Crystals that contain germanium: band gaps

The table lists the band gaps of 11 crystals that contain germanium, calculated with PBE in GPAW. A separate method, PBEsol, was used to relax the structures first. The mean atomic mass is not a calculated result. It follows from the formula.

| crystal | structure | mean atomic mass (u) | band gap (eV) |
|---|---|---|---|
| Cs2GeSnI6 | P4/m | 121.9 | 0.2 |
| PdPtGe2 | Pmc2_1 | 111.7 | 0.0 |
| Pd2Ge | Pnma | 95.2 | 0.0 |
| VNi2PdGe2 | P4mm | 70.0 | 0.0 |
| SiGe3 | P-4m2 | 61.5 | 0.4 |
| SnGeSiC | Pmm2 | 57.9 | 0.0 |
| Si3Ge | P3m1 | 39.2 | 0.5 |
| SiGe2C3 | Cm | 34.9 | 0.0 |
| Si7Ge | Amm2 | 33.7 | 0.6 |
| SiGe3O8 | C2/m | 31.2 | 2.3 |
| Si3GeO8 | R3m | 23.7 | 4.8 |

Crystals with a higher mean atomic mass mostly have a smaller band gap. Cs2GeSnI6 and VNi2PdGe2 go against it. Although the mean atomic mass of Cs2GeSnI6 (121.9 u) is higher than that of VNi2PdGe2 (70.0 u), its band gap (0.2 eV) is larger than the 0.0 eV of VNi2PdGe2. Compare SiGe3 with SiGe2C3 as well. The mean atomic mass of SiGe3 is higher (61.5 u versus 34.9 u), while its band gap is larger (0.4 eV versus 0.0 eV), which is another exception.

These results say nothing about whether each crystal can be made. Some exist only on paper.